For 6 crystals of space group P-43m that contain oxygen, the band gaps were calculated with LDA using FLEUR, and the results are collected in the table below. Structural relaxation had been carried out beforehand with PBE, and the resulting structures were used without further change. The mean atomic mass listed in the table is not a result of the calculations but follows directly from the chemical formula.

| crystal | mean atomic mass (u) | band gap (eV) |
|---|---|---|
| Mg3ZnO4 | 25 | 2.571 |
| MgZn3O4 | 36 | 1.213 |
| Zn4S3O | 47 | 0.862 |
| Zn4SO3 | 43 | 0.325 |
| Zn3CdO4 | 47 | 0.222 |
| ZnCd3O4 | 58 | 0.000 |

Among these crystals, the band gap is largest for Mg3ZnO4 (2.571 eV) and smallest for ZnCd3O4 (0.000 eV). The mean atomic mass and the band gap tend to move in opposite directions: crystals with a higher mean atomic mass mostly show a smaller band gap. Compared with Zn4SO3, Zn4S3O has the higher mean atomic mass (47 u against 43 u) and nevertheless the larger band gap (0.862 eV against 0.325 eV), contrary to the tendency.

Band gaps calculated with LDA are usually smaller than measured values.